Calculated values of volume per atom, density and elastic constant C33 follow for 13 crystals that contain platinum. Method: EAM. Program: LAMMPS. Mean atomic mass is included for reference. It is derived from the formula alone.

| crystal | structure | volume per atom (Å³) | mean atomic mass (u) | density (g/cm³) | C33 (GPa) |
|---|---|---|---|---|---|
| Fe6AgPt | P4/mmm | 12.8 | 80 | 10.37 | 123 |
| Al2CuPt2 | P3m1 | 15.5 | 102 | 10.89 | 158 |
| Co2Cu4PdPt | P4mm | 12.4 | 84 | 11.30 | 164 |
| Fe2Co2Ni3Pt | P4mm | 11.4 | 75 | 10.94 | 196 |
| Co9PdPt2 | P4/mmm | 12.0 | 86 | 11.85 | 226 |
| Ni3Pd2Pt3 | P4mm | 13.4 | 122 | 15.09 | 235 |
| Co2PdPt | P4mm | 13.0 | 105 | 13.39 | 239 |
| Co3Ni3Pt2 | P-4m2 | 11.6 | 93 | 13.24 | 242 |
| CoCuPt2 | R3m | 13.2 | 128 | 16.09 | 284 |
| Pd2Pt3 | I4/mmm | 14.8 | 160 | 17.85 | 310 |
| CoNiPt2 | R-3m | 12.8 | 127 | 16.49 | 326 |
| Co4PdPt5 | P4/m | 13.2 | 132 | 16.62 | 331 |
| Fe3PdPt3 | R3 | 13.1 | 123 | 15.59 | 346 |

The elastic constant C33 ranges from 123 GPa for Fe6AgPt to 346 GPa for Fe3PdPt3. The trend is positive. Crystals whose density is higher usually show a higher elastic constant C33. Pd2Pt3 and Fe3PdPt3 go against this. Pd2Pt3 has the higher density (17.85 g/cm³ against 15.59 g/cm³), yet its elastic constant C33 is lower: 310 GPa against 346 GPa.